### Crystals that contain silver: density, volume per atom and minimum direct gap

Below are 8 crystals that contain silver. The density, volume per atom and minimum direct gap in the table come from PBE+D3(BJ) calculations run in CP2K 2026.2. The mean atomic mass is given by the composition, so it does not come out of the calculations.

| crystal | structure | density (g/cm³) | volume per atom (Å³) | minimum direct gap (eV) | mean atomic mass (u) |
|---|---|---|---|---|---|
| AgCl | wurtzite | 4.481 | 26.554 | 1.177 | 71.7 |
| Li2AgN | P4/mmm | 3.688 | 15.279 | 1.030 | 33.9 |
| LuAgSeS | I4_1md | 7.507 | 21.781 | 1.819 | 98.5 |
| LaAgSO | P4/nmm | 6.638 | 18.440 | 1.392 | 73.7 |
| AlAgSe2 | I-42d | 4.971 | 24.452 | 1.238 | 73.2 |
| RbAgI2 | P-3m1 | 5.042 | 36.815 | 2.230 | 111.8 |
| Li7AgO4 | P-43m | 3.318 | 9.193 | 2.645 | 18.4 |
| RbAgCl2 | P-3m1 | 4.007 | 27.378 | 2.521 | 66.1 |

The density ranges from 3.318 g/cm³ for Li7AgO4 up to 7.507 g/cm³ for LuAgSeS. There is a tendency for the density to be higher where the mean atomic mass is higher. The trend breaks for RbAgI2 and LuAgSeS. Although RbAgI2 has the higher mean atomic mass of the two (111.8 u and 98.5 u), its density is lower, at 5.042 g/cm³ against 7.507 g/cm³. Although the atoms in RbAgI2 are heavier, RbAgI2 has the lower density because they take up more room, 36.815 Å³ per atom compared with 21.781 Å³ for LuAgSeS. Since density is mean atomic mass over volume per atom, that accounts for it fully.